This section looks at 20 crystals of space group I-42m. For each of them, the band gap, lattice parameter c, density and volume per atom were calculated with PBE0, using VASP.

```
crystal     band gap (eV)   c (Å)  density (g/cm³)  volume per atom (Å³)
KMg2GaS4              4.5   9.060            2.533                23.413
Mg2GaAgS4             4.0  10.762            3.323                22.142
LiMg2GaS4             5.1  10.765            2.460                21.390
NaMg2AlSe4            4.2  10.818            3.260                26.386
Mg2GaAuS4             3.2  10.830            4.211                21.865
Mg2AlCuS4             4.2  10.893            2.690                20.629
Mg2InCuS4             3.2  11.192            3.335                22.108
LiMg2AlSe4            4.5  11.294            3.343                24.736
Mg2AlAgSe4            3.5  11.348            4.067                25.486
Mg2ScCuS4             3.9  11.367            2.696                21.973
Ga4GeSb2Se            1.2  11.928            5.298                26.406
Al4GeSb2Se            2.0  11.945            3.945                26.471
Cu2HgGeTe4            1.0  12.018            6.595                28.664
NaAlCd2Te4            2.6  12.171            4.690                34.752
Cu2HgSnTe4            1.0  12.350            6.555                30.299
LiAlCd2Te4            3.0  12.433            4.903                32.560
AlCd2AgTe4            2.4  12.600            5.477                32.974
AlCd2CuTe4            2.4  12.642            5.483                31.259
AlCd2AuTe4            1.9  12.704            6.125                32.505
In4GeSb2Se            0.8  12.757            5.504                32.219
```

There is a general tendency for the lattice parameter c and the density to rise together, so a larger lattice parameter c usually comes with a higher density. An exception is Mg2ScCuS4: its lattice parameter c is larger than that of Mg2GaAuS4 (11.367 Å against 10.830 Å), yet its density is lower (2.696 g/cm³ against 4.211 g/cm³).